Here we have 11 zinc-doped crystals that contain phosphorus. For each one the table gives the distance to the site's neighbours and change in volume per atom. These are calculated values, from PET-OMat-S runs in UPET.

| crystal | crystal structure | defect | mean distance to neighbours (Å) | change in volume (%) |
|---|---|---|---|---|
| InPt5P | P4/mmm | Zn-doped, cell of 28 atoms | 2.83 | −1.2 |
| Li4HgP2 | R-3m | Zn-doped, cell of 28 atoms | 2.58 | −1.4 |
| AlIn2AsP2 | P3m1 | Zn-doped, +1.5% biaxial strain in the (0001) plane, cell of 24 atoms | 2.50 | 0.0 |
| Al5SbAs2P2 | R3m | Zn-doped, cell of 30 atoms | 2.46 | −0.3 |
| AlGa5As5P | Pm | Zn-doped, cell of 24 atoms | 2.45 | −0.3 |
| AlInP2 | R3m | Zn-doped, cell of 28 atoms | 2.44 | 0.1 |
| AlIn5P6 | P-4m2 | Zn-doped, cell of 48 atoms | 2.43 | 0.1 |
| Al2Ga3InP6 | Pmm2 | Zn-doped, cell of 24 atoms | 2.38 | 0.0 |
| GaAlP2 | I-42d | Zn-doped, cell of 32 atoms | 2.38 | 0.0 |
| AlP | I-4m2 | Zn-doped, −2% biaxial strain in the (001) plane, cell of 32 atoms | 2.36 | 0.5 |
| CaCuP | P6_3/mmc | Zn-doped, cell of 24 atoms | 2.36 | 1.1 |

Now compare distance to the site's neighbours and change in volume per atom. Crystals with a larger distance to the site's neighbours mostly have a smaller change in volume per atom. This is a tendency, not a strict rule. The trend does not hold for every pair. Compare Zn-doped AlInP2 with Zn-doped Al2Ga3InP6. The distance to the site's neighbours of Zn-doped AlInP2 is 2.44 Å, that of Zn-doped Al2Ga3InP6 is 2.38 Å. But the change in volume per atom of Zn-doped AlInP2 is larger, at 0.1 % against 0.0 %. Zn-doped AlIn2AsP2 and Zn-doped AlGa5As5P likewise go against the tendency. With 2.50 Å, Zn-doped AlIn2AsP2 has a larger distance to the site's neighbours than Zn-doped AlGa5As5P, which has 2.45 Å. But the change in volume per atom of Zn-doped AlIn2AsP2 is larger: 0.0 %, compared with −0.3 % for Zn-doped AlGa5As5P. Compare two groups. Group one: the 8 crystals that contain aluminium, with a mean distance to the site's neighbours of 2.42 Å. Group two: the rest, with 2.59 Å.